Mean nearest-neighbour distance and density in a set of crystals of three elements

Here we have calculated the mean nearest-neighbour distance and density for 9 crystals of three elements, using PBEsol as the method and SIESTA 5.4.2 as the program, and collected the results in a table. One column needs no calculation at all: the mean atomic mass comes straight from the formula of each crystal.

| crystal | structure | mean atomic mass (u) | mean nearest-neighbour distance (Å) | density (g/cm³) |
|---|---|---|---|---|
| Ge3Sn3N8 | R3 | 49.01 | 1.929 | 6.25 |
| Zn4P2S | P4/mmm | 50.79 | 2.455 | 4.91 |
| TaNbS8 | P422 | 53.03 | 2.279 | 4.81 |
| GaInN2 | Pmc2_1 | 53.14 | 2.008 | 6.54 |
| SrSiAs | R3 | 63.54 | 2.692 | 4.12 |
| YAuS2 | R-3m | 87.50 | 2.396 | 5.57 |
| ScNiBi | half-Heusler | 104.21 | 2.676 | 8.80 |
| HfAlPd2 | P6_3/mmc | 104.58 | 2.631 | 10.47 |
| MgCd3Te4 | Cc | 108.99 | 2.793 | 5.37 |

Of all the crystals listed, MgCd3Te4 has the largest mean nearest-neighbour distance (2.793 Å) and Ge3Sn3N8 the smallest (1.929 Å). As a rule of thumb for this table, a larger mean nearest-neighbour distance mostly comes with a higher mean atomic mass, even if not every pair of crystals follows it. Not every pair follows the trend, however. Zn4P2S has a larger mean nearest-neighbour distance than GaInN2, with 2.455 Å compared with 2.008 Å, but its mean atomic mass of 50.79 u is lower than the 53.14 u of GaInN2. A second exception comes from SrSiAs and HfAlPd2. Of the two, SrSiAs has the larger mean nearest-neighbour distance, 2.692 Å against 2.631 Å, yet its mean atomic mass of 63.54 u is lower than the 104.58 u of HfAlPd2. Looking only at the mean nearest-neighbour distance, we could hardly tell SrSiAs (2.692 Å) from ScNiBi (2.676 Å). Their mean atomic mass, on the other hand, is clearly different, with 63.54 u and 104.21 u.